The table below lists the minimum direct gap, mean nearest-neighbour distance and ionisation energy of 15 films that contain tellurium, all calculated with LDA in GPAW 26.7.0.

```
crystal,crystal structure,film,minimum direct gap (eV),mean nearest-neighbour distance (Å),ionisation energy (eV)
Pt2TeSeS2(010),Cm,3.8 Å,0.5,2.26,5.0
Ga2GeTe(11-20),R3m,8.3 Å,0.7,2.49,4.8
Hg2TeS(11-20),R3m,4.3 Å,1.2,2.52,5.4
BaCuTeF(100),P4/nmm,4.3 Å,0.8,2.52,3.7
InCuTe2(110),I-42d,8.7 Å,0.8,2.54,4.9
ZnTe(110),zinc blende,8.5 Å,1.9,2.55,5.3
Ga2Te3(010),Cc,14.2 Å,0.4,2.56,5.1
Cd2TeSe(11-20),P3m1,4.4 Å,2.1,2.57,5.8
GaAuTe2(11-20),P3m1,8.8 Å,0.9,2.61,5.2
Bi3SbTe4S2(010),Cm,4.2 Å,1.1,2.65,4.9
Ge2SnTe2Se(11-20),P3m1,4.1 Å,0.7,2.66,4.8
Pb3TeSeS(11-20),P3m1,6.4 Å,0.7,2.74,4.7
Bi3SbTe5Se(010),Cm,4.3 Å,1.0,2.76,4.8
InTlTe2(101),I4/mcm,8.1 Å,1.0,2.86,4.9
Pb2TeSe(11-20),R-3m,8.8 Å,0.8,2.87,4.9
```

Comparing the ionisation energy with the mean nearest-neighbour distance, no clear trend emerges across these crystals. Looking at the mean nearest-neighbour distance, the largest value belongs to Pb2TeSe(11-20) (2.87 Å) and the smallest to Pt2TeSeS2(010) (2.26 Å).